**Crystals that contain hafnium: calculated maximum atomic spin moments**

I ran WC calculations in GPAW for 10 crystals that contain hafnium, and the table gives the maximum atomic spin moments that came out of them. All structures come from an earlier relaxation with r2SCAN. The mean atomic mass is given by the formula and does not depend on the calculations. Keep in mind that some of these crystals exist only on paper, and that these calculations do not show whether all of them can be made.

```
crystal       structure  max. spin moment of an atom (μB)  mean atomic mass (u)
HfTi2VO8          P-4m2                             0.880                 37.76
HfTi2WO8           Imm2                             0.855                 48.84
HfGa2Cu2SnO8       Imm2                             0.177                 49.41
Hf2TiNbO8          Cmm2                             0.455                 52.15
ZrHf2VO8           Cmmm                             0.961                 52.26
Hf2NbVO8           Cmm2                             1.692                 52.40
Hf2NbFeO8          Cmm2                             3.956                 52.81
NaHf2FeO6          Amm2                             3.853                 53.18
KHf2FeO6           Amm2                             3.847                 54.79
HfVW2O8           P-4m2                             1.268                 60.43
```

I find the largest maximum atomic spin moment for Hf2NbFeO8, 3.956 μB, and the smallest for HfGa2Cu2SnO8, 0.177 μB. As a tendency, the maximum atomic spin moment and the mean atomic mass rise together in this table. Hf2NbFeO8 and HfVW2O8 go against this: with 3.956 μB against 1.268 μB, Hf2NbFeO8 has the larger maximum atomic spin moment, while its mean atomic mass (52.81 u) is lower than that of HfVW2O8 (60.43 u). If I take the 3 crystals that contain iron, their maximum atomic spin moments average 3.885 μB. For the rest of the table the average is 0.898 μB.